Recorded below are the change in volume per atom and density of states near the Fermi level of 12 point defects in crystals that contain silicon. Every value was calculated with PBEsol using the unnamed code.

| crystal | crystal structure | defect | change in volume (%) | DOS within 0.4 eV of the Fermi level (states/eV per atom) |
|---|---|---|---|---|
| Si3Ge3SnC | Pmm2 | 16.7% Al | 1.04 | 0.17 |
| Si4Ge5Sn | R3m | Al-doped, cell of 40 atoms | 0.35 | 0.09 |
| WSi2 | I4/mmm | Bi-doped, cell of 48 atoms | 2.07 | 0.15 |
| Si2Ge3C | P3m1 | Al-doped, cell of 54 atoms | 0.25 | 0.11 |
| ThOsSi3 | I4mm | 16.7% Ge | 1.55 | 0.39 |
| Ni3Si | Cu3Au type | Bi-doped, cell of 32 atoms | 3.67 | 0.59 |
| CoPtSiGe | Pmc2_1 | Ni-doped, cell of 32 atoms | 0.16 | 0.29 |
| CoSi2 | fluorite | Re-doped, cell of 24 atoms | 1.45 | 0.32 |
| VSiC2 | P3m1 | P-doped, cell of 48 atoms | -0.39 | 0.37 |
| Ti3PtSi4 | Pm | Mo-doped, cell of 32 atoms | -0.36 | 0.61 |
| Ta5Si3 | I4/mcm | In-doped, cell of 32 atoms | 1.59 | 0.34 |
| Sc5Si3 | P6_3/mcm | Ti-doped, cell of 48 atoms | -0.85 | 0.72 |

No crystal in the table exceeds Ti-doped Sc5Si3 in density of states near the Fermi level (0.72 states/eV per atom), and none falls below Al-doped Si4Ge5Sn (0.09 states/eV per atom). Whether the density of states near the Fermi level is high or low tells little about the change in volume per atom of these crystals. A mean density of states near the Fermi level of 0.17 states/eV per atom is found for the 4 crystals that contain germanium, and of 0.44 states/eV per atom for the rest.